### Computed net spin moment per atom, formation energy and volume per atom for crystals that contain vanadium

We report here the net spin moment per atom, formation energy and volume per atom of 13 crystals that contain vanadium, as calculated at the r2SCAN+rVV10 level in the unnamed code. The mean atomic mass is not a calculated quantity but follows directly from the chemical formula.

```
crystal                   mean atomic mass (u)  net moment per atom (μB)  formation energy (eV/atom)  volume per atom (Å³)
MgVO3 (Cmcm)                                25                      0.20                       −2.83                  13.8
Ti2VSe2S4 (P3m1)                            48                      0.12                       −1.33                  19.6
Hf3VN4 (Pmmm)                               80                      0.27                       −1.83                  11.1
VMnSn2Se8 (P-1)                             81                      0.35                       −0.55                  23.5
VW3Te4Se4 (P3m1)                           119                      0.08                       −0.39                  23.1
VTe2 (CdI2 type)                           102                      0.43                       −0.44                  25.9
V2MnCdO7 (C2)                               35                      0.45                       −2.32                  13.0
Hf2VWO8 (Cmmm)                              60                      0.25                       −3.08                  11.8
LaVSe4 (P-6m2)                              84                      0.34                       −0.95                  26.1
V2Mn2O7 (C2/m)                              29                      0.91                       −2.46                  12.2
SrVO3 (cubic perovskite)                    37                      0.20                       −3.10                  11.2
VSnSe4 (P-3m1)                              81                      0.18                       −0.58                  23.4
VAsSe4 (P-6m2)                              74                      0.17                       −0.30                  21.8
```

- In general, the volume per atom tends to be larger where the formation energy is higher.
- The comparison of VAsSe4 with LaVSe4 runs counter to this trend. Although VAsSe4 has the higher formation energy of the two (−0.30 eV/atom against −0.95 eV/atom), its volume per atom is smaller (21.8 Å³ against 26.1 Å³).
- Of the crystals considered, LaVSe4 has the largest volume per atom, at 26.1 Å³, whereas Hf3VN4, at 11.1 Å³, has the smallest.